# Minimum direct gaps for a set of crystals that contain aluminium

Values: minimum direct gaps of 17 crystals that contain aluminium, obtained from revPBE+D3(BJ) calculations run in Quantum ESPRESSO. Before these calculations, the structures were relaxed using PBEsol. The mean atomic mass follows directly from the formula.

| crystal | structure | mean atomic mass (u) | minimum direct gap (eV) |
|---|---|---|---|
| GaAl3N4 | P3m1 | 25.8 | 3.42 |
| AlGaInAs3 | P3m1 | 72.7 | 0.30 |
| Al2Ga3BN6 | Cm | 29.8 | 3.07 |
| Zn2Al3InO8 | Cm | 32.5 | 1.64 |
| AlGa2In3N6 | P31m | 49.6 | 0.66 |
| AlIn5N6 | Cm | 57.1 | 0.25 |
| AlBPN | R3m | 20.7 | 1.72 |
| Zn3AlInO6 | R3m | 39.4 | 0.46 |
| Zn2Al3GaO8 | Cm | 29.2 | 2.49 |
| AlGa2As3 | I-4m2 | 65.2 | 0.92 |
| AlPO4 | P2_1 | 20.3 | 5.78 |
| Al5In3Sb4As2P2 | Cm | 73.6 | 0.55 |
| Al2GaAsP2 | P3m1 | 43.4 | 1.65 |
| Al2GaInP4 | R3m | 45.3 | 1.34 |
| Al2SbP | R3m | 51.7 | 0.50 |
| Al2AsP | Pmn2_1 | 40.0 | 1.72 |
| Al6AsP5 | P3m1 | 32.6 | 2.32 |

In most pairs of crystals, the one with the larger minimum direct gap has the lower mean atomic mass. AlGa2As3 goes against this: its minimum direct gap is larger than that of Zn3AlInO6 (0.92 eV against 0.46 eV), yet its mean atomic mass is higher (65.2 u against 39.4 u). The largest minimum direct gap belongs to AlPO4 (5.78 eV), the smallest to AlIn5N6 (0.25 eV).